### Distance to the site's neighbours, change in volume per atom and maximum gap near the Fermi level of point defects in crystals that contain sulfur

The table below lists the distance to the site's neighbours, change in volume per atom and maximum gap near the Fermi level of 13 point defects in crystals that contain sulfur. I calculated all values with PBE+D3(BJ) in GPAW 26.7.0.

| crystal | crystal structure | defect | mean distance to neighbours (Å) | change in volume (%) | max. gap near the Fermi level (eV) |
|---|---|---|---|---|---|
| PtSnS4 | P2/m | Al-doped, cell of 24 atoms | 2.428 | −4.834 | 0.40 |
| AlAsSe2S2 | P-4 | Si-doped, cell of 24 atoms | 2.226 | −2.808 | 1.13 |
| Al4Se3S | P3m1 | Si-doped, cell of 32 atoms | 2.410 | −1.421 | 1.08 |
| Hf2Se3S | P-3m1 | P-doped, cell of 36 atoms | 2.538 | −1.094 | 0.22 |
| WMo3S8 | P-6m2 | Re-doped, cell of 48 atoms | 2.392 | −0.415 | 0.40 |
| Sn3Se4S2 | P3m1 | Hf-doped, cell of 36 atoms | 2.684 | −0.337 | 0.34 |
| W3MoS8 | P-6m2 | 11.1% Ta | 2.438 | 0.172 | 0.41 |
| Ga2In2SeS3 | P3m1 | Cl-doped, cell of 32 atoms | 2.682 | 0.187 | 0.63 |
| HfS2 | CdI2 type | Cl-doped, −3% biaxial strain in the (0001) plane, cell of 27 atoms | 2.632 | 0.473 | 0.69 |
| GeSn4Se5S5 | P3m1 | 6.67% Cl | 2.781 | 0.766 | 0.20 |
| W2Se3S | Pmn2_1 | 8.33% Sb | 2.747 | 0.847 | 0.72 |
| ZrHfS4 | P2/m | Bi-doped, cell of 24 atoms | 2.757 | 1.308 | 0.86 |
| Mo3SeS5 | Cm | 20% Cl | 2.538 | 1.452 | 0.45 |

A larger change in volume per atom tends to come with a larger distance to the site's neighbours here, although the pattern is not strict. Among the exceptions I count Mo3SeS5 with 20% Cl and Hf-doped Sn3Se4S2. Here the crystal with the larger change in volume per atom, Mo3SeS5 with 20% Cl (1.452 % against −0.337 %), has the smaller distance to the site's neighbours (2.538 Å against 2.684 Å). Of all entries, Mo3SeS5 with 20% Cl has the largest change in volume per atom, at 1.452 %, and Al-doped PtSnS4 the smallest, at −4.834 %.